For 13 films with (110) faces, we calculated the electron affinity, mean nearest-neighbour distance, band gap and ionisation energy with PBE, running the unnamed code. Here is what came out.

```
crystal       crystal structure    film  electron affinity (eV)  mean nearest-neighbour distance (Å)  band gap (eV)  ionisation energy (eV)
Sc2AlN3(110)             I4/mmm   4.4 Å                    2.43                                2.053           1.12                    3.56
MgO(110)              rock salt  14.9 Å                    2.53                                2.079           2.12                    4.66
RbAu(110)             CsCl type  14.8 Å                    2.84                                3.590           0.73                    3.57
AlN(110)            zinc blende   6.2 Å                    3.27                                1.832           2.45                    5.72
ZnTe(110)           zinc blende  13.1 Å                    3.64                                2.638           1.54                    5.18
CdTe(110)           zinc blende   9.4 Å                    3.93                                2.813           1.39                    5.32
InSb(110)           zinc blende  14.1 Å                    4.11                                2.860           0.41                    4.52
GaP(110)            zinc blende  15.6 Å                    4.14                                2.368           1.18                    5.32
InP(110)            zinc blende  10.5 Å                    4.14                                2.560           1.05                    5.19
MgSiP2(110)               I-42d  12.2 Å                    4.27                                2.306           1.18                    5.45
SiGeO4(110)              C222_1  10.2 Å                    4.37                                1.667           3.97                    8.34
ZnO(110)            zinc blende   8.2 Å                    4.69                                1.941           1.24                    5.93
BAs(110)            zinc blende   8.5 Å                    4.73                                2.044           0.47                    5.19
```

Where the ionisation energy is higher, the electron affinity is usually larger too. A case that breaks the pattern is AlN(110) next to InP(110). Its ionisation energy is higher, 5.72 eV compared with 5.19 eV, and still its electron affinity is smaller, 3.27 eV compared with 4.14 eV. A further exception is MgSiP2(110) compared with BAs(110). Although the ionisation energy of MgSiP2(110) is higher (5.45 eV versus 5.19 eV), its electron affinity is smaller (4.27 eV versus 4.73 eV). For the 3 crystals that contain oxygen, the ionisation energy comes to 6.31 eV on average, against 4.90 eV for the remaining ones.